**Crystals of the WC type: volume per atom and density**

This table gives calculated values of the volume per atom and density for 12 crystals of the WC type. The calculations were carried out with PBEsol in VASP 6.6.1. Unlike the other columns, the mean atomic mass is not calculated but is fixed by the chemical formula.

```
crystal	volume per atom (Å³)	mean atomic mass (u)	density (g/cm³)
IrRu	13.69	147	17.8
ZnIr	13.72	129	15.6
IrOs	14.00	191	22.7
RuW	14.58	142	16.2
AgRh	15.00	105	11.7
SrO	16.66	52	5.2
HfTi	19.26	113	9.8
ScNb	19.83	69	5.8
YSc	27.41	67	4.1
CaI	31.66	83	4.4
BaS	31.79	85	4.4
SrCa	46.58	64	2.3
```

The values of volume per atom span the interval between IrRu, at 13.69 Å³, and SrCa, at 46.58 Å³. A larger volume per atom usually goes together with a lower density in this table. A case that does not fit is that of BaS and YSc. The volume per atom is 31.79 Å³ for BaS and 27.41 Å³ for YSc, and the density is 4.4 g/cm³ and 4.1 g/cm³, so the crystal with the larger volume per atom here has the higher density. The atoms of BaS are heavier on average than those of YSc, at 85 u against 67 u. This is why BaS is denser even though each of its atoms occupies more volume. The 3 crystals that contain iridium have a mean volume per atom of 13.80 Å³, compared with 24.75 Å³ for the others.